## Computed mean nearest-neighbour distance, maximum zone-centre phonon frequency without LO shift and minimum optical phonon frequency of crystals of two elements

We calculated the mean nearest-neighbour distance, maximum zone-centre phonon frequency without LO shift and minimum optical phonon frequency of 20 crystals of two elements with MACE-MPA-0 in MACE 0.3.16, and the table collects the results. The mean atomic mass was obtained from the chemical formula rather than from the calculations.

| crystal | mean nearest-neighbour distance (Å) | mean atomic mass (u) | max. phonon at Γ, no LO shift (cm⁻¹) | min. optical phonon at Γ (cm⁻¹) |
|---|---|---|---|---|
| Cd7Sn (P4/mmm) | 3.18 | 113.2 | 107 | 15.82 |
| YTe (WC type) | 3.11 | 108.3 | 145 | 135.20 |
| Pd3Sn (Cu3Au type) | 2.87 | 109.5 | 189 | 103.13 |
| Ag4Sn (Ccce) | 2.83 | 110.0 | 161 | -49.91 |
| Al5Ni (C2/m) | 2.66 | 32.3 | 340 | 87.42 |
| Al4Rh (R-3m) | 2.64 | 42.2 | 282 | 74.77 |
| Cu3Pd (I4/mmm) | 2.63 | 74.3 | 225 | 131.68 |
| Ga3Sn (Cm) | 2.60 | 82.0 | 185 | 45.00 |
| AlPt2 (I4/mmm) | 2.60 | 139.0 | 276 | 53.83 |
| Co3Pd2 (R-3m) | 2.56 | 77.9 | 246 | 68.97 |
| V7Fe (I4/mmm) | 2.55 | 51.6 | 289 | 164.52 |
| VMn3 (Cu3Au type) | 2.53 | 53.9 | 175 | 47.85 |
| Li9Si4 (P6_3/mmc) | 2.53 | 13.4 | 477 | 51.33 |
| ScFe5 (P6/mmm) | 2.49 | 54.0 | 264 | 118.53 |
| MgS (P6_3mc) | 2.47 | 28.2 | 399 | 35.09 |
| Co11Ru (Pmm2) | 2.47 | 62.4 | 249 | 75.33 |
| Al4Ni3 (Cm) | 2.45 | 40.6 | 347 | 104.47 |
| RuS2 (rutile) | 2.32 | 55.1 | 380 | 58.85 |
| WN (wurtzite) | 2.10 | 98.9 | 472 | 75.83 |
| SiO2 (C2/c) | 1.62 | 20.0 | 1176 | 76.06 |

A larger mean nearest-neighbour distance tends to go with a lower maximum zone-centre phonon frequency without LO shift in this table. The tendency does not hold for Al5Ni and VMn3. Although Al5Ni has the larger mean nearest-neighbour distance, 2.66 Å compared with 2.53 Å, its maximum zone-centre phonon frequency without LO shift of 340 cm⁻¹ is higher than the 175 cm⁻¹ of VMn3.

When a phonon frequency is listed as negative, the frequency is in fact imaginary. This indicates that the structure, in this form, is not stable.